### Computed mean nearest-neighbour distance, effective electron mass and minimum direct gap of selected crystals that contain copper

Listed are 9 crystals that contain copper together with their mean nearest-neighbour distance, effective electron mass and minimum direct gap. The values were calculated in CP2K with LDA.

```
crystal,mean nearest-neighbour distance (Å),electron mass (mₑ),minimum direct gap (eV)
AlGaCu2O4 (P2/m),1.86,0.57,1.49
ScGaCu2O4 (C2/m),1.87,0.49,1.42
AlInCu2O4 (P-3m1),1.88,0.53,1.39
GaInCu2O4 (R-3m),1.89,0.46,1.07
CuAsF4 (R-3m),2.06,1.06,0.80
MgCu2SiSe2S2 (Fmm2),2.25,0.17,1.15
ZnCuAgGeS4 (I-4),2.27,0.09,0.35
CuBiAsCl (P3m1),2.42,0.40,0.75
CuBiSCl2 (Cmcm),2.51,0.38,0.49
```

Crystals with a larger mean nearest-neighbour distance tend, on the whole, to have a smaller effective electron mass. An exception is CuAsF4 compared with ScGaCu2O4: its mean nearest-neighbour distance is larger, 2.06 Å against 1.87 Å, yet its effective electron mass, 1.06 mₑ, is larger than the 0.49 mₑ of ScGaCu2O4.

Averaged over the 3 crystals that contain sulfur, the effective electron mass is 0.21 mₑ. For the others it is 0.58 mₑ. Of all entries, the effective electron mass is largest for CuAsF4 and smallest for ZnCuAgGeS4, the values being 1.06 mₑ and 0.09 mₑ respectively.